Results for crystals that contain caesium, minimum direct gaps

Below, the minimum direct gaps of 9 crystals that contain caesium are shown. These values were obtained from PBEsol+D3(BJ) calculations in SIESTA 5.4.2. Before these calculations, the structures had been relaxed with PBE. The mean atomic mass was not calculated here. It is given by the chemical formula alone.

```
crystal             minimum direct gap (eV)  mean atomic mass (u)
CsKH4SO5 (Cm)                           4.3                  24.0
CsTlBrF2 (Imm2)                         2.4                  91.0
CsGaBrF2 (Imm2)                         3.2                  64.1
CsAgH4SO5 (Cm)                          3.4                  29.7
CsCuH4SO5 (Cm)                          2.7                  26.0
Cs2SnPbI6 (P4/mmm)                      0.8                 135.3
CsLiH4SO5 (Cm)                          4.9                  21.3
CsAlBrF2 (Imm2)                         2.9                  55.6
CsInBrF2 (Imm2)                         3.2                  73.1
```

The minimum direct gap ranges from 0.8 eV for Cs2SnPbI6 to 4.9 eV for CsLiH4SO5. The minimum direct gap and the mean atomic mass tend to move in opposite directions. A larger minimum direct gap is mostly found with a lower mean atomic mass. CsGaBrF2 is an exception. Its minimum direct gap is larger than that of CsCuH4SO5 (3.2 eV against 2.7 eV). Yet its mean atomic mass, 64.1 u, is higher than that of CsCuH4SO5, 26.0 u. The crystals that contain sulfur number 4. A mean minimum direct gap of 3.8 eV is found for them, against 2.5 eV for the rest. For CsAlBrF2 2.9 eV, CsGaBrF2 3.2 eV, CsInBrF2 3.2 eV, CsTlBrF2 2.4 eV, a single element moves down its group. The minimum direct gap does not follow a single direction.

Whether each of these crystals can actually be made is not shown by such calculations. Some are known only on paper.